Summary of density and mean nearest-neighbour distance across crystals that contain ruthenium

Calculated density and mean nearest-neighbour distance for 11 crystals that contain ruthenium are tabulated here. Method: SCAN, program: VASP. The mean atomic mass is not a calculated result. It follows from the formula.

```
crystal               mean atomic mass (u)  density (g/cm³)  mean nearest-neighbour distance (Å)
YRuBi (half-Heusler)                   133              9.2                               2.8590
NbRu (CsCl type)                        97             10.2                               2.7330
RuSb2 (Pnnm)                           115              9.0                               2.6198
NiPtRu2 (P-6m2)                        114             14.6                               2.5521
FeRu (WC type)                          78             11.3                               2.4919
RuGe (P2_13)                            87             10.2                               2.4315
NiRu3Si8 (Pm-3m)                        49              5.7                               2.3304
Co2Ni2RuSi10 (R3m)                      41              5.3                               2.2941
Hf2RuWN4 (Pmmm)                         87             13.6                               2.1915
CoRuB2 (P2_1/m)                         45              8.8                               2.0711
Ta3RuO8 (Cmmm)                          64              9.3                               1.9941
```

The mean nearest-neighbour distance is largest for YRuBi and smallest for Ta3RuO8, at 2.8590 Å and 1.9941 Å. In most cases a larger mean nearest-neighbour distance comes with a higher mean atomic mass.

Co2Ni2RuSi10 and Ta3RuO8 run against this: Co2Ni2RuSi10 has the larger mean nearest-neighbour distance (2.2941 Å against 1.9941 Å), yet its mean atomic mass is lower, 41 u against 64 u. A further exception: NiRu3Si8 has the larger mean nearest-neighbour distance (2.3304 Å against 2.1915 Å), yet its mean atomic mass is lower than that of Hf2RuWN4 (49 u against 87 u).